Calculated surface energy and mean nearest-neighbour distance of films that contain platinum

For 16 films that contain platinum, this entry gives surface energy and mean nearest-neighbour distance as obtained from MACE-MPA-0 calculations in MACE.

```
crystal,crystal structure,film,surface energy (J/m²),mean nearest-neighbour distance (Å)
SrIn2Pt(001),Cmcm,3.9 Å,0.75,2.870
NbPt2(001),Immm,12.7 Å,2.01,2.823
Zr4ZnPt(100),C2/m,10.7 Å,1.90,2.808
PtBi2(001),Pa-3,10.1 Å,0.42,2.775
CrPtSb2(10-10),P-3m1,7.1 Å,0.67,2.724
VPt4Mo(100),C2/m,8.4 Å,2.12,2.709
Pt2Ir(001),Immm,8.3 Å,1.93,2.696
PtTe2(10-10),CdI2 type,7.0 Å,0.41,2.664
Zr2NiPtSn2(11-20),R3m,8.9 Å,1.55,2.637
FeNi2Pd2Pt(100),C2,6.5 Å,1.52,2.575
NiPt(11-20),R-3m,6.8 Å,2.01,2.549
Fe3Ni2Pt(100),C2/m,15.3 Å,2.31,2.513
Al2CuPt(100),P2_1,14.2 Å,1.53,2.503
PtGe(100),Pnma,11.5 Å,1.21,2.502
NiPtGe2(100),Pmn2_1,7.2 Å,1.14,2.422
Ti2CoPtSi2(010),P2_1/m,7.4 Å,2.42,2.403
```

Of the crystals listed, Ti2CoPtSi2(010) has the highest surface energy, 2.42 J/m², and PtTe2(10-10) the lowest, 0.41 J/m². In this set, the surface energy does not follow the mean nearest-neighbour distance in any recognizable way. Close in mean nearest-neighbour distance at 2.724 Å and 2.709 Å, CrPtSb2(10-10) and VPt4Mo(100) stand well apart in surface energy, at 0.67 J/m² and 2.12 J/m².